Table of minimum direct gaps for crystals of space group P3m1 that contain nitrogen

Calculations with PW91 in GPAW 26.7.0 gave the minimum direct gaps shown here. The table contains 10 crystals of space group P3m1 that contain nitrogen. These calculations start from structures relaxed with PBEsol. The mean atomic mass was taken from the formula, not from the calculations.

```
crystal,mean atomic mass (u),minimum direct gap (eV)
Al5GaN6,24,3.58
ScAl2GaN4,28,3.16
ScAlN2,25,3.09
AlGa2N3,35,2.51
AlGa7N8,39,2.22
Ga2InBN4,40,0.88
InBN2,38,0.85
YGa2InN4,50,0.83
Ga2InN3,49,0.53
AlGa2In3N6,50,0.21
```

In most cases, the crystal with the higher mean atomic mass has the smaller minimum direct gap. Some pairs break this pattern. ScAl2GaN4 and ScAlN2 form an exception. The mean atomic mass of ScAl2GaN4 is 28 u, against 25 u for ScAlN2. The minimum direct gap of ScAl2GaN4 is 3.16 eV, which is larger than the 3.09 eV of ScAlN2. The largest value of the minimum direct gap is 3.58 eV, for Al5GaN6. The smallest is 0.21 eV, for AlGa2In3N6.